**Calculated interlayer binding energy and mean nearest-neighbour distance for sheets that contain tellurium**

The table below lists the interlayer binding energy and mean nearest-neighbour distance of 8 sheets that contain tellurium, all calculated with rev-vdW-DF2 in Quantum ESPRESSO 7.5.

```
crystal                               form  binding energy of the two layers (J/m²)  mean nearest-neighbour distance (Å)
MoTeSe          parallel, Te over a hollow                                    0.348                                 2.61
CoTe2              turned 180°, Te over Co                                    0.573                                 2.55
SnTeS                  parallel, Te over S                                    0.203                                 2.75
MoTe2              turned 180°, Te over Mo                                    0.359                                 2.74
GeBi2Te4              parallel, Te over Bi                                    0.294                                 3.04
PtTe               turned 180°, Te over Te                                    0.391                                 2.64
WTe2            parallel, Te over a hollow                                    0.334                                 2.74
PbBi2Te4  turned 180°, Te over a deeper Te                                    0.291                                 3.14
```

Among these crystals, PbBi2Te4 has the largest mean nearest-neighbour distance (3.14 Å). The smallest value, 2.55 Å, is found for CoTe2. One trend stands out: when the interlayer binding energy is higher, the mean nearest-neighbour distance is in most cases smaller. Looking closely, MoTe2 and MoTeSe do not fit the pattern. The interlayer binding energy is 0.359 J/m² for MoTe2 and 0.348 J/m² for MoTeSe, while the mean nearest-neighbour distance is 2.74 Å for MoTe2 and 2.61 Å for MoTeSe, so the mean nearest-neighbour distance of MoTe2 is larger.